**Calculated maximum shift of a host atom and defect formation energy for point defects in crystals that contain lead**

The table contains 11 point defects in crystals that contain lead together with their maximum shift of a host atom and defect formation energy, which were calculated with PET-OMat-S in UPET.

| crystal | crystal structure | defect | max. shift of a host atom (Å) | defect formation energy (eV) |
|---|---|---|---|---|
| Pb2SeS | R-3m | Se-on-Pb antisite, cell of 28 atoms | 0.15 | 2.2 |
| Pb4TeSe3 | R-3m | Se vacancy (site 1 of 2), cell of 31 atoms | 0.19 | 2.1 |
| PbBi2Se4 | – | Bi vacancy, sheet, cell of 27 atoms | 1.03 | 2.0 |
| Pb7Se2S5 | C2/m | Pb vacancy (site 2 of 4), cell of 27 atoms | 0.19 | 1.9 |
| CdSnPbTe3 | P3m1 | Sn-on-Te antisite (next to 3 Pb and 3 Sn), cell of 24 atoms | 0.11 | 1.6 |
| Mg3Pb4Se4S3 | R3m | Pb-on-Mg antisite (site 3 of 3), cell of 42 atoms | 0.23 | 1.6 |
| SnPbTeS | R3m | Sn vacancy, cell of 27 atoms | 0.26 | 0.9 |
| Ca3La3Pb2 | R-3m | La vacancy, cell of 31 atoms | 0.28 | 0.9 |
| Ta6SnPb | Pm-3 | Ta-on-Sn antisite, cell of 32 atoms | 0.05 | 0.2 |
| Pb4TeSeS2 | R3m | S-on-Se antisite, −2% biaxial strain in the (0001) plane, cell of 32 atoms | 0.12 | 0.0 |
| Ag5Pb2O6 | P-31m | Pb-on-Ag antisite (3-fold site), cell of 26 atoms | 0.31 | -0.9 |

Of all the crystals in the table, the Bi vacancy in PbBi2Se4 had the largest maximum shift of a host atom (1.03 Å), and the Ta-on-Sn antisite in Ta6SnPb had the smallest maximum shift of a host atom (0.05 Å). The maximum shift of a host atom and the defect formation energy did not appear to be related in any clear way.

Each defect was neutral, and its energy was calculated for atoms exchanged with the pure elements.